## The minimum direct gaps of crystals with the wurtzite structure

For 9 crystals with the wurtzite structure, we calculated the minimum direct gaps with r2SCAN+rVV10, using VASP, and gathered the results in the table. The structures themselves were not relaxed in these calculations. That step had been done earlier with PBEsol. The average atomic mass comes from the chemical formula rather than from the calculations.

| crystal | minimum direct gap (eV) | mean atomic mass (u) |
|---|---|---|
| ZnTe | 1.927 | 96.49 |
| InP | 1.152 | 72.90 |
| SnC | 1.242 | 65.36 |
| GaP | 1.729 | 50.35 |
| LiBr | 5.617 | 43.42 |
| GaN | 2.300 | 41.87 |
| AlP | 2.905 | 28.98 |
| BP | 2.927 | 20.89 |
| AlN | 4.818 | 20.49 |

Look down the table and a trend appears: crystals whose mean atomic mass is higher usually have a minimum direct gap that is smaller. Compare ZnTe with SnC. ZnTe has a higher mean atomic mass, 96.49 u against 65.36 u, and still its minimum direct gap, at 1.927 eV, is larger than that of SnC, at 1.242 eV. A similar mean atomic mass does not guarantee a similar minimum direct gap. BP and AlN are close in mean atomic mass (20.89 u and 20.49 u) yet differ clearly in minimum direct gap (2.927 eV and 4.818 eV). LiBr has the largest minimum direct gap in the table, at 5.617 eV, and InP the smallest, at 1.152 eV.